The mean nearest-neighbour distances of crystals of space group P3m1

For 10 crystals of space group P3m1, the following table gives the mean nearest-neighbour distances as calculated with PBEsol in VASP. The mean atomic mass is not a result of the calculations. It follows directly from the formula.

| crystal | mean nearest-neighbour distance (Å) | mean atomic mass (u) |
|---|---|---|
| Ni5Ru2Si2Ge2 | 2.342 | 63 |
| ZrSi3Ge4 | 2.427 | 58 |
| Zr2HfSiC4 | 2.065 | 55 |
| In4SbAsN2 | 2.338 | 85 |
| Ga2In2SbAs3 | 2.566 | 89 |
| Cu6SeS5 | 2.225 | 52 |
| BaSiSb2 | 2.765 | 102 |
| ScBAs2 | 2.211 | 51 |
| Mn3Cu2PtSb3 | 2.596 | 95 |
| Mg3CdS4 | 2.456 | 39 |

- As a rule of thumb, the mean nearest-neighbour distance tends to be larger where the mean atomic mass is higher. There are exceptions.
- Not all crystals follow this pattern. The mean atomic mass is higher for Zr2HfSiC4 (55 u) than for Mg3CdS4 (39 u), whereas the mean nearest-neighbour distance of Zr2HfSiC4 (2.065 Å) is smaller than that of Mg3CdS4 (2.456 Å).
- In4SbAsN2 and ZrSi3Ge4 also go against the trend: In4SbAsN2 has the higher mean atomic mass (85 u against 58 u), yet its mean nearest-neighbour distance of 2.338 Å is smaller than the 2.427 Å of ZrSi3Ge4.
- Looking down the mean nearest-neighbour distance column, the largest value belongs to BaSiSb2 (2.765 Å) and the smallest to Zr2HfSiC4 (2.065 Å).